The density, density of states near the Fermi level and mean nearest-neighbour distance below were calculated for 16 crystals that contain tantalum with revTPSS, using VASP.

| crystal | structure | density (g/cm³) | DOS within 0.2 eV of the Fermi level (states/eV per atom) | mean nearest-neighbour distance (Å) |
|---|---|---|---|---|
| TaNbAl6 | P4/mmm | 5.777 | 0.128 | 2.7078 |
| K2TaBiO6 | P4/mmm | 6.721 | 0.246 | 2.1935 |
| Ba2TiTaO6 | Fm-3m | 7.455 | 0.218 | 2.1939 |
| TaAlSiC | R3m | 7.904 | 0.254 | 2.2406 |
| TaWSi2C4 | P3m1 | 8.227 | 0.412 | 1.9429 |
| ZrTaC2 | R-3m | 10.336 | 0.284 | 2.2626 |
| TaWMoP3 | P3m1 | 10.473 | 0.424 | 2.4596 |
| TaAl | Cmmm | 10.533 | 0.367 | 2.8042 |
| HfTa2NbV2C4 | Pm | 10.738 | 0.269 | 2.1373 |
| TaVC | P3m1 | 11.006 | 0.356 | 2.0872 |
| Ta3As5 | Pmmm | 11.430 | 0.541 | 2.7126 |
| TaWMoAs3 | P3m1 | 11.682 | 0.496 | 2.5515 |
| Ta2VC3 | P-3m1 | 11.976 | 0.392 | 2.1660 |
| TaB2 | P6/mmm | 12.377 | 0.333 | 1.9979 |
| TaCo3Ru3W | P4mm | 13.705 | 0.818 | 2.5751 |
| TaW4Mo3 | Cmmm | 15.858 | 0.450 | 2.7152 |

Of all entries, TaCo3Ru3W has the highest density of states near the Fermi level (0.818 states/eV per atom) and TaNbAl6 the lowest density of states near the Fermi level (0.128 states/eV per atom). Crystals with a higher density mostly have a higher density of states near the Fermi level as well. Not all crystals follow this. TaB2 has a higher density than TaWMoP3 (12.377 g/cm³ against 10.473 g/cm³) but a lower density of states near the Fermi level (0.333 states/eV per atom against 0.424 states/eV per atom). HfTa2NbV2C4 also deviates. Its density of 10.738 g/cm³ is higher than the 8.227 g/cm³ of TaWSi2C4, but its density of states near the Fermi level of 0.269 states/eV per atom is lower than the 0.412 states/eV per atom of TaWSi2C4. The density of states near the Fermi level averages 0.520 states/eV per atom among the 5 crystals that contain tungsten and 0.308 states/eV per atom among the rest.